Calculated minimum direct gaps of crystals that contain aluminium

Here we summarize r2SCAN+rVV10 calculations in VASP of the minimum direct gaps for 14 crystals that contain aluminium. All calculations start from structures relaxed with PBE+D3(BJ). The column with the mean atomic mass needs no calculation, since it follows from the formula.

| crystal | structure | mean atomic mass (u) | minimum direct gap (eV) |
|---|---|---|---|
| AlCuF4 | Cmmm | 27.75 | 0.90 |
| Al2SbPO8 | P222 | 27.89 | 3.42 |
| AlCuBr4 | Cmmm | 68.36 | 0.94 |
| Al2GaBN4 | Cm | 23.82 | 3.45 |
| AlHO2 | Cmc2_1 | 15.00 | 6.12 |
| TaAlCl8 | P2 | 49.15 | 3.03 |
| AlPTe2S2 | C2 | 62.88 | 0.70 |
| AlB7P8 | Imm2 | 21.90 | 0.94 |
| Al2AsPO8 | P222 | 23.99 | 4.14 |
| AlB5P6 | P-62m | 22.24 | 0.69 |
| Al2SeS | P-6m2 | 41.25 | 2.68 |
| AlGaO3 | R3m | 28.94 | 2.45 |
| Al2SeS | R3m | 41.25 | 2.80 |
| HfZnAl2O6 | P-3m1 | 39.38 | 1.50 |

In this table there is no clear relation between the mean atomic mass and the minimum direct gap. For AlCuF4 and Al2SbPO8, the mean atomic mass hardly differs (27.75 u against 27.89 u), whereas the minimum direct gap does (0.90 eV against 3.42 eV).